## Band gap, ionisation energy and electron affinity across a set of films with (11-20) faces that contain oxygen

The table below lists the calculated band gap, ionisation energy and electron affinity of 9 films with (11-20) faces that contain oxygen, obtained with PBEsol in SIESTA. We used crystal structures relaxed earlier with r2SCAN.

```
crystal          crystal structure    film  band gap (eV)  ionisation energy (eV)  electron affinity (eV)
LaLuO3(11-20)                 P3m1   7.5 Å           3.16                   4.036                   0.878
BaMgC2O6(11-20)               R-3m   7.5 Å           3.86                   6.023                   2.165
MgScGaO4(11-20)                R3m   6.6 Å           3.30                   5.727                   2.426
Al2CO(11-20)                 P-6m2   5.2 Å           1.83                   4.821                   2.987
ScInO3(11-20)                 P3m1   6.7 Å           1.99                   5.174                   3.185
MgZnO2(11-20)                  R3m   9.7 Å           2.00                   5.386                   3.385
BaRu2O6(11-20)               P-31m   5.3 Å           0.39                   4.872                   4.484
KMgNiIO6(11-20)               P312  10.4 Å           0.34                   5.392                   5.049
NaBiO3(11-20)                  R-3   8.4 Å           0.85                   6.624                   5.773
```

- There is a general trend for the electron affinity to be smaller where the band gap is larger.
- Not every crystal follows this pattern. Compare MgZnO2(11-20) and Al2CO(11-20), whose band gap values are 2.00 eV and 1.83 eV, respectively. Although the band gap of MgZnO2(11-20) is larger, its electron affinity (3.385 eV) is larger than that of Al2CO(11-20) (2.987 eV).
- Of all entries, BaMgC2O6(11-20) shows the largest band gap, 3.86 eV, and KMgNiIO6(11-20) the smallest, 0.34 eV.